## Computed outward shift of the neighbours, gap between filled and empty levels and maximum shift of a host atom of point defects in crystals that contain tin

The outward shift of the neighbours, gap between filled and empty levels and maximum shift of a host atom given here for 10 point defects in crystals that contain tin were obtained by calculation, using PBE as implemented in CP2K.

```
crystal    crystal structure                                                                        defect  mean outward shift of neighbours (Å)  gap between filled and empty levels (eV)  max. shift of a host atom (Å)
HfSnO4                  Cmmm                                           Sn-on-Hf antisite, cell of 24 atoms                                 0.023                                     1.753                           0.02
SnTe               rock salt                                           Te-on-Sn antisite, cell of 32 atoms                                 0.058                                     0.000                           0.06
Si4Ge7Sn                P3m1                             Si-on-Ge antisite (site 4 of 7), cell of 48 atoms                                -0.043                                     0.000                           0.06
SnC                   P6_3mc                                     C vacancy (site 2 of 2), cell of 31 atoms                                -0.056                                     0.000                           0.11
GeSnO4                Pmn2_1                                           Sn-on-Ge antisite, cell of 24 atoms                                 0.107                                     0.576                           0.13
Si2GeSn3                P3m1                   Ge-on-Sn antisite (next to 3 Si and 1 Sn), cell of 24 atoms                                -0.115                                     0.000                           0.14
Si2GeSn                P-4m2  Sn-on-Si antisite, +2.4% biaxial strain in the (001) plane, cell of 32 atoms                                 0.167                                     0.020                           0.17
Si5Ge4Sn                Imm2                          Ge vacancy (next to 2 Ge and 2 Si), cell of 49 atoms                                -0.407                                     0.000                           0.59
Si6GeSn                  R3m                                                  Ge vacancy, cell of 31 atoms                                -0.379                                     0.000                           1.24
Si5Ge4Sn3               P3m1                                    Si vacancy (site 2 of 5), cell of 35 atoms                                -0.480                                     0.000                           2.13
```

As a general tendency, the gap between filled and empty levels is larger where the outward shift of the neighbours is larger. The Sn-on-Si antisite in Si2GeSn and the Sn-on-Hf antisite in HfSnO4 go against this tendency. The outward shift of the neighbours of the Sn-on-Si antisite in Si2GeSn (0.167 Å) is larger than that of the Sn-on-Hf antisite in HfSnO4 (0.023 Å), yet its gap between filled and empty levels (0.020 eV) is smaller than the gap between filled and empty levels of the Sn-on-Hf antisite in HfSnO4 (1.753 eV). If the table is split into the 6 crystals that contain silicon and the rest, the mean outward shift of the neighbours is -0.209 Å for the first group and 0.033 Å for the second.